Below are the change in volume per atom and distance to the site's neighbours of 13 point defects in crystals that contain aluminium. Each value comes from a PBEsol calculation carried out in the unnamed code.

```
crystal      crystal structure                      defect  change in volume (%)  mean distance to neighbours (Å)
Al4Ga4As3P5                 Cm   C-doped, cell of 32 atoms                  -3.2                             2.03
AlInSbP                    R3m   S-doped, cell of 28 atoms                  -2.6                             2.55
Al6Sb3As2P                P31m                    16.7% Se                  -1.6                             2.55
Al5Ni2Cu3                   Cm                    16.7% Co                  -0.1                             2.56
AlGa5SbAs5                P3m1                      20% Ge                  -0.1                             2.47
AlAs                 rock salt  Si-doped, cell of 54 atoms                   0.0                             2.62
AlGaIn3Sb5                 R3m  Hf-doped, cell of 40 atoms                   0.2                             2.77
GaAl3As4                 P-3m1  Ge-doped, cell of 32 atoms                   0.7                             2.67
Al2GaInN4                P-42m   C-doped, cell of 32 atoms                   0.9                             2.03
Ta4AlC3               P6_3/mmc                      25% Hg                   0.9                             3.06
Al3Ru4Mo                I4/mmm  Ag-doped, cell of 32 atoms                   0.9                             2.68
AlInSbAs                  P3m1  Pb-doped, cell of 36 atoms                   1.1                             2.82
TiNbAl2Ru4                R-3m  Sn-doped, cell of 32 atoms                   1.3                             2.69
```

Crystals with a larger change in volume per atom tend to have a larger distance to the site's neighbours as well. Not every pair fits, however. Compared with Al5Ni2Cu3 with 16.7% Co, C-doped Al2GaInN4 has the larger change in volume per atom, 0.9 % against -0.1 %, and still its distance to the site's neighbours of 2.03 Å is smaller than the 2.56 Å of Al5Ni2Cu3 with 16.7% Co. Sn-doped TiNbAl2Ru4 and Ta4AlC3 with 25% Hg also go against the tendency. With 1.3 % for Sn-doped TiNbAl2Ru4 and 0.9 % for Ta4AlC3 with 25% Hg, Sn-doped TiNbAl2Ru4 has the larger change in volume per atom, and yet its distance to the site's neighbours of 2.69 Å is smaller than that of Ta4AlC3 with 25% Hg at 3.06 Å. Averaged over the 5 crystals that contain gallium, the distance to the site's neighbours comes to 2.39 Å. For the remaining crystals the mean is 2.69 Å.